**Table of maximum shift of a host atom and defect formation energy: point defects in crystals that contain antimony**

The table lists maximum shift of a host atom and defect formation energy for 15 point defects in crystals that contain antimony, calculated with SevenNet-0+D3(BJ) in SevenNet 0.13.0.

| crystal | crystal structure | defect | max. shift of a host atom (Å) | defect formation energy (eV) |
|---|---|---|---|---|
| SbOF | Pnma | F vacancy, cell of 23 atoms | 0.31 | 3.910 |
| BiSb3Te6 | R3m | Bi-on-Sb antisite (site 1 of 3), cell of 30 atoms | 0.07 | −0.244 |
| KCdSb | P4/nmm | Cd vacancy, cell of 23 atoms | 0.17 | 0.794 |
| BiSbTe3 | Cm | Bi-on-Te antisite (site 2 of 9), cell of 40 atoms | 0.04 | 0.654 |
| Sb2Te3 | R-3m | Cu interstitial, cell of 36 atoms | 0.13 | 0.757 |
| GaBSb2 | P-4m2 | B interstitial, cell of 33 atoms | 0.72 | 2.048 |
| InSbTe2Se | R3m | Sb vacancy, cell of 34 atoms | 0.15 | 1.191 |
| Ga5Sb2As3 | R3m | Ga vacancy (site 5 of 5), cell of 29 atoms | 0.36 | 0.956 |
| GaInSb2 | P3m1 | H interstitial, cell of 37 atoms | 0.63 | 0.540 |
| Sb2Te2Se | R3m | Sb-on-Te antisite (3-fold site), cell of 35 atoms | 0.13 | 0.407 |
| BiSb3Te5Se | R3m | Te-on-Sb antisite (site 2 of 3), cell of 30 atoms | 0.03 | 0.482 |
| Bi2SbTe3 | P3m1 | Sb-on-Bi antisite (site 2 of 4), cell of 36 atoms | 0.06 | 0.243 |
| BiSbS3 | Cm | Sb vacancy (5-fold site), cell of 29 atoms | 0.83 | 1.144 |
| Bi4Sb2Te5Se | P3m1 | Te-on-Bi antisite (site 3 of 4), cell of 36 atoms | 0.06 | 0.798 |
| Li2TaSbO6 | R3 | O vacancy (site 2 of 2), cell of 39 atoms | 0.85 | 4.051 |

Maximum shift of a host atom ranges from 0.03 Å for the Te-on-Sb antisite in BiSb3Te5Se to 0.85 Å for the O vacancy in Li2TaSbO6. As maximum shift of a host atom rises, defect formation energy mostly rises too. Compare the H interstitial in GaInSb2 with the Sb vacancy in InSbTe2Se. With 0.63 Å, the H interstitial in GaInSb2 has the larger maximum shift of a host atom (against 0.15 Å), yet its defect formation energy of 0.540 eV is lower than the 1.191 eV of the Sb vacancy in InSbTe2Se. A further exception is the Bi-on-Sb antisite in BiSb3Te6 against the Bi-on-Te antisite in BiSbTe3: its maximum shift of a host atom is larger (0.07 Å against 0.04 Å), but its defect formation energy is lower (−0.244 eV against 0.654 eV). The 8 entries that contain tellurium average 0.08 Å in maximum shift of a host atom, against 0.55 Å for all other entries. The defects are neutral. Their energies are for atoms exchanged with the pure elements.